The following table gives the bulk modulus, density, density of states near the Fermi level and elastic constant C44 for 6 crystals of space group Pm-3m. Every entry is the result of a PBEsol calculation performed with ABINIT 10.8.3.

| crystal | bulk modulus (GPa) | density (g/cm³) | DOS within 0.2 eV of the Fermi level (states/eV per atom) | C44 (GPa) |
|---|---|---|---|---|
| Ba3MgO | 30 | 4.47 | 1.012 | 20.3 |
| Bi | 53 | 10.39 | 0.563 | 4.6 |
| Sn | 55 | 7.05 | 0.559 | 2.2 |
| Sb | 64 | 7.05 | 0.478 | 9.2 |
| Hf4O | 150 | 13.77 | 0.705 | 101.7 |
| Ti4C3N | 279 | 5.15 | 0.221 | 194.2 |

For these crystals, density and bulk modulus seem to vary independently of one another. No crystal in the table exceeds Hf4O in density (13.77 g/cm³), and none falls below Ba3MgO (4.47 g/cm³).